### Crystals that contain tungsten: calculated volume per atom, density and density of states near the Fermi level

Using the unnamed code at the PBEsol level, I obtained the volume per atom, density and density of states near the Fermi level for 6 crystals that contain tungsten, as tabulated below.

```
crystal	volume per atom (Å³)	density (g/cm³)	DOS within 0.2 eV of the Fermi level (states/eV per atom)
WMo2 (Fmmm)	15.45	13.46	0.569
V2W (cubic Laves)	13.82	11.45	0.538
W5Mo2 (Fmmm)	15.59	16.91	0.530
WMoC (R3m)	12.19	13.25	0.483
TaWSi2 (P-6m2)	15.15	11.53	0.468
CoNi2W2Si4 (P3m1)	13.80	8.78	0.323
```

At the upper end of the density values lies W5Mo2 with 16.91 g/cm³. At the lower end lies CoNi2W2Si4 with 8.78 g/cm³. Crystals with a higher density tend to have a larger volume per atom as well.

Compare WMoC and V2W. The density of WMoC is higher (13.25 g/cm³ against 11.45 g/cm³), but its volume per atom is smaller (12.19 Å³ against 13.82 Å³), contrary to the tendency. Throughout, density is taken as the mean atomic mass (in u) divided by the volume per atom (in Å³), times 1.6605, which gives g/cm³.